### Calculated values of formation energy, density and volume per atom for crystals of two elements

The table below lists the formation energy, density and volume per atom of 13 crystals of two elements. I calculated all values with LDA in GPAW 26.7.0.

| crystal | structure | formation energy (eV/atom) | density (g/cm³) | volume per atom (Å³) |
|---|---|---|---|---|
| CoRh | Fd-3m | 0.10 | 11.2 | 11.96 |
| SiC | R-3m | 0.08 | 3.1 | 10.75 |
| NiMo3 | Cu3Au type | 0.08 | 10.5 | 13.68 |
| Ge2Sn | I4_1/amd | 0.04 | 5.6 | 25.89 |
| AgSe | rock salt | −0.03 | 8.1 | 19.09 |
| IrRu | WC type | −0.03 | 18.2 | 13.40 |
| LiZn | R-3m | −0.10 | 4.5 | 13.46 |
| WS3 | ReO3 type | −0.13 | 4.8 | 24.41 |
| AlAu2 | I4/mcm | −0.29 | 13.4 | 17.33 |
| BaPb3 | R-3m | −0.46 | 10.1 | 31.30 |
| YAl3 | Cu3Au type | −0.47 | 3.8 | 18.34 |
| CoB | Pnma | −0.51 | 7.9 | 7.37 |
| TiO | P-62m | −2.98 | 5.4 | 9.84 |

As far as this table goes, the formation energy does not follow the density in any recognisable way. Of all the crystals here, CoRh has the highest formation energy (0.10 eV/atom), while TiO has the lowest (−2.98 eV/atom).